Below are PBE+D3 values of minimum direct gaps for 9 crystals of three elements, obtained with CP2K. Geometries come from an earlier relaxation with PBE. The column of mean atomic mass follows directly from each formula.

```
crystal   structure  mean atomic mass (u)  minimum direct gap (eV)
Ba2SI2         Ibam                 112.1                      2.8
Mg3PbF8        Cmmm                  36.0                      3.8
RbAu2Br3       Cmcm                 119.9                      1.4
Ga2AsP         C2/m                  61.3                      0.7
GaBP2          P3m1                  35.6                      1.0
Ca2NF          R-3m                  28.3                      2.0
Sr3PbF8        Cmmm                  51.8                      5.3
LaLuO3         C2/m                  72.4                      4.0
Ca3PbF8        Cmmm                  40.0                      5.1
```

Among these crystals, Sr3PbF8 shows the largest minimum direct gap and Ga2AsP the smallest, with 5.3 eV and 0.7 eV. No clear trend links the minimum direct gap to the mean atomic mass for these crystals.